The following 7 crystals that contain bismuth were calculated with PBEsol. The program was the unnamed code. The table shows their volumes per atom. The mean atomic mass depends only on the formula. It is therefore not an outcome of the calculations.

| crystal | volume per atom (Å³) | mean atomic mass (u) |
|---|---|---|
| Pt2SnBi (P-6m2) | 21.29 | 179 |
| AuSn2Bi2 (C222) | 27.13 | 170 |
| GaBiSbAs (R3m) | 24.64 | 119 |
| La4BiSbS4 (P4/mmm) | 29.53 | 101 |
| AgBiO3 (R-3) | 14.43 | 73 |
| NaHf2BiO6 (R3) | 13.30 | 68 |
| LaGa2BiO6 (I-42m) | 11.56 | 58 |

The volume per atom spans a range from 11.56 Å³ for LaGa2BiO6 to 29.53 Å³ for La4BiSbS4. The mean atomic mass and the volume per atom tend to rise together. Where the mean atomic mass is higher, the volume per atom is mostly larger too. Compare Pt2SnBi and La4BiSbS4. The mean atomic mass of Pt2SnBi is higher, at 179 u against 101 u. Yet its volume per atom is smaller: 21.29 Å³ against 29.53 Å³.